**Calculated band gaps for crystals of space group Cm that contain phosphorus**

The table lists the band gaps of 17 crystals of space group Cm that contain phosphorus, calculated with r2SCAN+rVV10 in VASP. The crystal structures were relaxed with PBE beforehand. The mean atomic mass is not a calculated result but follows from the formula.

```
crystal       band gap (eV)  mean atomic mass (u)
Cs4P3Br3                2.3                 86.43
Rb4P3Br3                2.2                 67.45
K4P3Br3                 2.1                 48.90
Al5InP6                 2.0                 36.30
Al8GaInP10              1.8                 35.51
AlIn3P4                 1.4                 61.92
Al2In3As2P3             1.2                 64.12
Al6Sb2As3P              1.1                 55.10
Al4SbAsP2               1.0                 45.82
Al3GaB2AsP5             1.0                 33.51
Al3GaB2As4P2            0.5                 44.49
GaSb2AsP2               0.4                 75.02
GaIn2AsP2               0.3                 72.71
GaB5P6                  0.3                 25.80
Ga4SbAsP2               0.2                 67.19
TaNbP2                  0.0                 83.95
In3SbAsP                0.0                 95.35
```

In this table, the band gap and the mean atomic mass show no clear relation. A mean band gap of 2.2 eV holds for the 3 crystals that contain bromine, and one of 0.8 eV for the others. The band gap increases steadily along K4P3Br3 2.1 eV, Rb4P3Br3 2.2 eV, Cs4P3Br3 2.3 eV, where only one element changes down its group.